Calculated mean nearest-neighbour distance, formation energy and minimum direct gap of crystals of three elements

We list 11 crystals of three elements in the table below. Each row shows the mean nearest-neighbour distance, formation energy and minimum direct gap of one crystal. These values were computed with PBEsol in VASP.

| crystal | structure | mean nearest-neighbour distance (Å) | formation energy (eV/atom) | minimum direct gap (eV) |
|---|---|---|---|---|
| Ge2PbTe3 | Immm | 2.968 | -0.1504 | 0.4 |
| Ag2PtCl6 | Fm-3m | 2.508 | -0.3150 | 1.3 |
| SrZn4S5 | R-3m | 2.568 | -0.7947 | 0.4 |
| Cd3Pb5O8 | Imm2 | 2.248 | -0.9826 | 1.4 |
| ScCuS2 | R-3m | 2.221 | -1.2049 | 1.8 |
| Y3CCl5 | P-62m | 2.670 | -1.2119 | 0.9 |
| Cs6I4O | R-3c | 3.222 | -1.5580 | 2.1 |
| MgSnO2 | Pmc2_1 | 1.977 | -1.9644 | 1.1 |
| ScAsO4 | I-4 | 1.740 | -2.2091 | 4.7 |
| ZnSiO3 | Amm2 | 1.706 | -2.2398 | 2.8 |
| La2TeO6 | R-3 | 2.029 | -2.5446 | 4.1 |

Crystals with a larger minimum direct gap mostly have a lower formation energy. Compare ScCuS2 with MgSnO2. The minimum direct gap is larger for ScCuS2 (1.8 eV against 1.1 eV). The formation energy is higher for ScCuS2 (-1.2049 eV/atom against -1.9644 eV/atom). This runs against the tendency.